### Computed formation energy and maximum atomic spin moment of crystals that contain palladium

Using VASP with PBE, we calculated the formation energy and maximum atomic spin moment of 12 crystals that contain palladium. Here are the numbers. The mean atomic mass needs no calculation of this kind, since the formula fixes it.

<table>
<tr><th>crystal</th><th>formation energy (eV/atom)</th><th>max. spin moment of an atom (μB)</th><th>mean atomic mass (u)</th></tr>
<tr><td>Fe2PdPt (P4mm)</td><td>-0.09</td><td>2.90</td><td>103.30</td></tr>
<tr><td>V3Pd2Ir (Pmma)</td><td>-0.30</td><td>0.10</td><td>92.98</td></tr>
<tr><td>Al2Ga3Ni2Pd11 (C2/m)</td><td>-0.54</td><td>0.00</td><td>86.17</td></tr>
<tr><td>CoNi2Pd3 (Fd-3m)</td><td>0.01</td><td>1.92</td><td>82.60</td></tr>
<tr><td>NiPd (P-6m2)</td><td>0.09</td><td>0.78</td><td>82.56</td></tr>
<tr><td>Ba2Al4CoPd4 (Cmce)</td><td>-0.62</td><td>0.00</td><td>78.84</td></tr>
<tr><td>Fe3Pd2 (I4/mmm)</td><td>-0.05</td><td>2.87</td><td>76.08</td></tr>
<tr><td>Zn8Co2Pd3 (I-43m)</td><td>-0.23</td><td>0.63</td><td>73.86</td></tr>
<tr><td>Co2Cu21Pd5 (P4/mmm)</td><td>-0.03</td><td>1.45</td><td>70.87</td></tr>
<tr><td>Sr4NiPd4P5 (Cmcm)</td><td>-0.93</td><td>0.00</td><td>70.69</td></tr>
<tr><td>FeCo2Pd (P4mm)</td><td>0.02</td><td>2.80</td><td>70.03</td></tr>
<tr><td>Mn2Fe3Ni4Pd (P4mm)</td><td>-0.02</td><td>3.52</td><td>61.86</td></tr>
</table>

The 4 crystals that contain iron have a mean maximum atomic spin moment of 3.02 μB, compared with 0.61 μB for the others. Broadly speaking, the crystals whose formation energy is higher are also the ones whose maximum atomic spin moment is larger. One exception is NiPd compared with Fe2PdPt: NiPd has the higher formation energy of the two (0.09 eV/atom against -0.09 eV/atom), yet its maximum atomic spin moment is smaller (0.78 μB against 2.90 μB).